**Crystals that contain manganese: net spin moment per atom outside the frozen 4f shells, volume per atom and formation energy**

Calculations with PBE in VASP gave the net spin moment per atom outside the frozen 4f shells, volume per atom and formation energy of 7 crystals that contain manganese. The table shows the results. The column for mean atomic mass does not come from the calculations. It is taken from the formula.

| crystal | structure | net moment per atom, without frozen 4f (μB) | volume per atom (Å³) | formation energy (eV/atom) | mean atomic mass (u) |
|---|---|---|---|---|---|
| PrMn4Co8 | I4/mmm | 1.17 | 12.5 | 0.06 | 64.01 |
| DyMnGe3 | P6_3/mmc | 0.36 | 18.0 | −0.35 | 87.07 |
| DyMnAl3 | P4/mmm | 0.12 | 17.8 | −0.33 | 59.68 |
| DyMn2Al2Cu | Pmma | 0.00 | 17.1 | −0.08 | 64.98 |
| TbMnBC | Pnma | 0.00 | 12.2 | −0.08 | 59.17 |
| Pr5Mg4Mn2 | Pbam | 0.00 | 27.6 | 0.05 | 82.88 |
| Ho3Mn2Si3 | Cmcm | 0.00 | 18.9 | −0.64 | 86.12 |

Crystals with a higher mean atomic mass mostly have a larger volume per atom as well. DyMnGe3 and Pr5Mg4Mn2 go against this trend. DyMnGe3 has the higher mean atomic mass of the two, 87.07 u against 82.88 u. Yet its volume per atom is smaller: 18.0 Å³ against 27.6 Å³. Of all crystals here, Pr5Mg4Mn2 has the largest volume per atom, with 27.6 Å³. At the other end is TbMnBC, with 12.2 Å³.